Electron affinity, ionisation energy and band gap of films with (10-10) faces that contain nitrogen

The table lists 9 films with (10-10) faces that contain nitrogen. For each, it gives the electron affinity, ionisation energy and band gap. All values were calculated with HSE06 in VASP. Before these calculations, the structures were relaxed. The method for that step was PBEsol.

```
crystal            crystal structure                    film  electron affinity (eV)  ionisation energy (eV)  band gap (eV)
AlN(10-10)                  wurtzite                   8.1 Å                     2.7                   6.476            3.7
BN(10-10)                   wurtzite                  11.0 Å                     2.0                   7.282            5.2
GaInN2(10-10)                   R-3m                   5.4 Å                     4.6                   4.851            0.3
Sc2Al3GaN6(10-10)                  –  9 Å, Sc at the surface                     1.6                   4.450            2.9
ScAlN2(10-10)                   R-3m                   5.3 Å                     3.8                   5.030            1.2
Al4As3N(10-10)                     –  14 Å, N at the surface                     3.6                   5.222            1.6
Al5GaN6(10-10)                     –  9 Å, Al at the surface                     2.6                   6.678            4.1
Al3GaIn2N6(10-10)                  –  9 Å, In at the surface                     3.6                   5.796            2.2
Sc5AlN6(10-10)                  P31m                   5.4 Å                     1.8                   3.565            1.8
```

Compare the band gap with the electron affinity. Crystals with a larger band gap mostly have a smaller electron affinity. This is a tendency, not a rule. AlN(10-10) and Sc5AlN6(10-10) break this trend. AlN(10-10) has the larger band gap of the two, 3.7 eV against 1.8 eV. Yet its electron affinity is larger: 2.7 eV against 1.8 eV. Among these crystals, GaInN2(10-10) has the largest electron affinity. Sc2Al3GaN6(10-10) has the smallest one.